**Calculated formation energy, mean nearest-neighbour distance and density of crystals that contain thorium**

Listed below are 12 crystals that contain thorium together with their formation energy, mean nearest-neighbour distance and density, as calculated with SevenNet-l3i5 using SevenNet.

```
crystal	structure	formation energy (eV/atom)	mean nearest-neighbour distance (Å)	density (g/cm³)
ThGe2	Cmmm	-0.63	2.860	8.8
Th3Ge2	P4/mbm	-0.70	2.960	10.4
ThO2	fluorite	-3.90	2.433	9.9
ThO2	rutile	-3.71	2.342	8.3
Th5Bi3	P6_3/mcm	-0.44	3.234	11.8
ThOsSi3	I4mm	-0.67	2.519	9.3
ThFeSe3	Cmcm	-1.07	2.572	8.5
Th2Tl	I4/mcm	-0.10	3.213	11.8
ThO2	Pnma	-3.74	2.341	10.5
Th2CeO6	Immm	-3.75	2.396	9.0
ThAl2	P6/mmm	-0.47	2.799	6.8
ThPt2Si2	P4/nmm	-1.13	2.620	12.4
```

The largest mean nearest-neighbour distance in the table belongs to Th5Bi3 (3.234 Å), the smallest to ThO2 (Pnma) (2.341 Å). Crystals with a higher formation energy tend to have a larger mean nearest-neighbour distance as well.

The trend does not hold for ThO2 (rutile) and ThO2 (fluorite). Although the formation energy of ThO2 (rutile) is higher, at −3.71 eV/atom compared with −3.90 eV/atom, its mean nearest-neighbour distance is smaller: 2.342 Å against 2.433 Å. The trend also fails for ThOsSi3 relative to ThPt2Si2. Although the formation energy of ThOsSi3, at −0.67 eV/atom, is higher than the −1.13 eV/atom of ThPt2Si2, the mean nearest-neighbour distance of ThOsSi3 is smaller, with 2.519 Å compared with 2.620 Å.